# Maximum atomic spin moment and gap between filled and empty levels in a set of point defects in crystals that contain magnesium

This table gathers calculated maximum atomic spin moment and gap between filled and empty levels for 7 point defects in crystals that contain magnesium. The calculations were done in VASP with r2SCAN0. The geometries were not relaxed in this step, but earlier with PBE.

| crystal | crystal structure | defect | max. spin moment of an atom (μB) | gap between filled and empty levels (eV) |
|---|---|---|---|---|
| LiMg6GaO8 | P4/mmm | Au-doped, cell of 32 atoms | 0.56 | 2.35 |
| Mg3MnTe4 | P-4m2 | Sb-doped, cell of 32 atoms | 4.51 | 1.81 |
| Mg5ZnO6 | C2/m | Mg vacancy (site 2 of 3), cell of 35 atoms | 0.48 | 1.53 |
| MgCdTe2 | P3m1 | Sb-doped, cell of 36 atoms | 0.29 | 1.23 |
| MgZn3O4 | R3m | Zn vacancy (site 3 of 3), cell of 31 atoms | 0.53 | 1.07 |
| Mg3ZnF8 | Pmmm | Mg vacancy (site 3 of 3), cell of 35 atoms | 0.48 | 0.00 |
| MgZn2O3 | P3m1 | 16.7% N | 0.73 | 0.00 |

If we split the table, the 4 crystals that contain zinc come to a mean gap between filled and empty levels of 0.65 eV, compared with 1.80 eV for the others. We see no clear link between the gap between filled and empty levels and the maximum atomic spin moment among these crystals.